The table lists 10 films with (10-10) faces with their band gap and ionisation energy. All values were calculated with HSE06@PBE in GPAW 26.7.0. The crystal structures had been relaxed with LDA before these calculations.

```
crystal,crystal structure,film,band gap (eV),ionisation energy (eV)
SiC(10-10),wurtzite,"8.0 Å, H-capped",3.9,5.6
GaInO3(10-10),P6_3/mmc,5.7 Å,3.1,7.6
K2BrCl(10-10),R-3m,6.4 Å,4.7,6.1
CdTe(10-10),wurtzite,3.9 Å,2.5,5.7
Al4As3P(10-10),–,"14 Å, P at the surface",2.3,5.9
Cs2ZrF6(10-10),P-3m1,5.4 Å,8.4,8.9
Al4SbAs3(10-10),–,"14 Å, Sb at the surface",1.3,4.7
GaP(10-10),wurtzite,9.9 Å,2.1,5.6
MgSn2Br6(10-10),P-31m,18.2 Å,2.6,6.2
GaAs(10-10),wurtzite,13.7 Å,1.6,5.2
```

The highest ionisation energy in the table belongs to Cs2ZrF6(10-10), at 8.9 eV. The lowest belongs to Al4SbAs3(10-10), at 4.7 eV. As a rule, a higher ionisation energy comes with a larger band gap. The trend is clear but not strict. Against the trend, the band gap of Al4As3P(10-10) is smaller than that of SiC(10-10), at 2.3 eV against 3.9 eV. This holds although the ionisation energy of Al4As3P(10-10) is higher, at 5.9 eV against 5.6 eV. Split the table by whether the crystals contain arsenic. The 3 that do have a mean ionisation energy of 5.3 eV. The others average 6.5 eV.